# Calculated formation energy and net spin moment per atom for crystals of space group C2/m

Here are 18 crystals of space group C2/m with their formation energy and net spin moment per atom. These values come from PBE calculations run in VASP 6.6.1.

| crystal | formation energy (eV/atom) | net moment per atom (μB) |
|---|---|---|
| Fe3Co2 | -0.04 | 2.263 |
| Fe7Ni | 0.01 | 2.248 |
| ZrHf2CrC4 | -0.60 | 0.207 |
| Sc2Cr17C2 | 0.06 | 0.000 |
| In9Co2Ni11 | -0.06 | 0.000 |
| Ni3Pt2 | -0.08 | 0.566 |
| Y3FePd4Sn5 | -0.68 | 0.174 |
| La4InCo2Ge4 | -0.67 | 0.152 |
| Li3Co2SbO6 | -1.47 | 0.500 |
| Li2TaMn3O8 | -2.07 | 0.283 |
| CuCrO2 | -1.45 | 0.000 |
| Y2Fe17C2 | -0.07 | 1.694 |
| Mg4Cr3B5 | 0.29 | 0.000 |
| Ga10Fe9Au2 | -0.14 | 0.871 |
| Sr2CoGe6 | -0.30 | 0.000 |
| Fe4Ni2Ge5 | -0.14 | 0.146 |
| La2VGe6 | -0.50 | 0.144 |
| FeNi6 | -0.03 | 0.914 |

In this table I can't see any clear relation between formation energy and net spin moment per atom.